### Comparing longitudinal speed of sound, volume per atom and Debye temperature across crystals that contain aluminium

Here we look at 9 crystals that contain aluminium. For each one the table gives longitudinal speed of sound, volume per atom and Debye temperature, calculated with MACE-MPA-0+D3(BJ) using MACE.

| crystal | structure | longitudinal speed of sound (km/s) | volume per atom (Å³) | elastic Debye temperature (K) |
|---|---|---|---|---|
| AlGa3In2Sb6 | Cm | 3.91 | 30.5 | 220.8 |
| AlGaIn8As10 | Cm | 4.11 | 27.5 | 226.6 |
| Al5AgSe8 | F-43m | 4.65 | 21.4 | 253.8 |
| LaAlCu2O4 | C2/m | 5.67 | 13.6 | 359.1 |
| ScAlCu2O4 | C2/m | 6.98 | 11.4 | 519.3 |
| LaYScAlO6 | R3 | 7.17 | 11.8 | 582.8 |
| Sc2AlInN4 | P2/m | 8.60 | 10.8 | 743.6 |
| VAlO4 | Cmmm | 9.33 | 9.5 | 824.3 |
| ScAlO3 | P6_3/mmc | 9.41 | 10.4 | 795.3 |

Of all the crystals here, AlGa3In2Sb6 has the largest volume per atom, with 30.5 Å³. The smallest volume per atom is found for VAlO4, with 9.5 Å³. Compare the columns for volume per atom and Debye temperature. Where the volume per atom is larger, the Debye temperature is mostly lower. LaYScAlO6 and ScAlCu2O4 go against this tendency. LaYScAlO6 has the larger volume per atom of the two (11.8 Å³ and 11.4 Å³), but its Debye temperature of 582.8 K is higher than that of ScAlCu2O4, which is 519.3 K. Of the crystals in the table, 5 contain oxygen. These have a mean volume per atom of 11.3 Å³. The other crystals have a mean of 22.6 Å³.